Sheets that contain sulfur compared by energy above the bulk, mean nearest-neighbour distance and layer spacing

Calculations with rVV10, run in the unnamed code, supplied the energy above the bulk, mean nearest-neighbour distance and layer spacing of the 7 sheets that contain sulfur collected in the table below.

| crystal | form | energy above the bulk (J/m²) | mean nearest-neighbour distance (Å) | layer spacing (Å) |
|---|---|---|---|---|
| TiSeS | 2 layers | 0.443 | 2.485 | 5.97 |
| TiTeS | 3 layers | 0.433 | 2.559 | 6.33 |
| MoS2 | 3 layers | 0.478 | 2.435 | 6.19 |
| CoC2S2N2 | 2 layers | 0.320 | 1.410 | 5.73 |
| SnS2 | 4 layers | 0.363 | 2.623 | 5.85 |
| NbS2 | 2 layers | 0.457 | 2.504 | 6.16 |
| Mo2Te3S | 3 layers | 0.474 | 2.601 | 7.04 |

CoC2S2N2 has the lowest energy above the bulk in the table (0.320 J/m²), and MoS2 the highest (0.478 J/m²). There is a general trend linking the two properties. Crystals whose layer spacing is larger mostly have an energy above the bulk that is higher too. TiTeS and NbS2 go against the tendency: TiTeS has the larger layer spacing of the two (6.33 Å against 6.16 Å), while its energy above the bulk is lower (0.433 J/m² against 0.457 J/m²).